Calculated values only: mean nearest-neighbour distance, net spin moment per atom and density of 10 crystals that contain vanadium, obtained with VASP at the PBEsol level.

```
crystal   structure  mean nearest-neighbour distance (Å)  net moment per atom (μB)  density (g/cm³)
NbVO4        P2_1/m                               1.8588                       0.3            3.272
HfTiVWO8         Pm                               1.8726                       0.2            4.561
NbVO4        Pmn2_1                               1.9242                       0.3            5.311
NbV3O8         Immm                               1.9339                       0.3            5.075
V2MnGaO6         R3                               1.9342                       0.8            5.390
VO            P-62m                               1.9355                       0.3            5.861
Ti2NbVO8       Cmm2                               1.9486                       0.2            4.811
KVSeO          Pmm2                               2.1996                       0.5            3.456
Hf6NbVN8       P2/m                               2.2012                       0.0           12.642
Mg3V2As3        R32                               2.6128                       0.6            4.923
```

The net spin moment per atom and the mean nearest-neighbour distance do not follow each other in any clear way here. The net spin moment per atom ranges from 0.0 μB for Hf6NbVN8 to 0.8 μB for V2MnGaO6.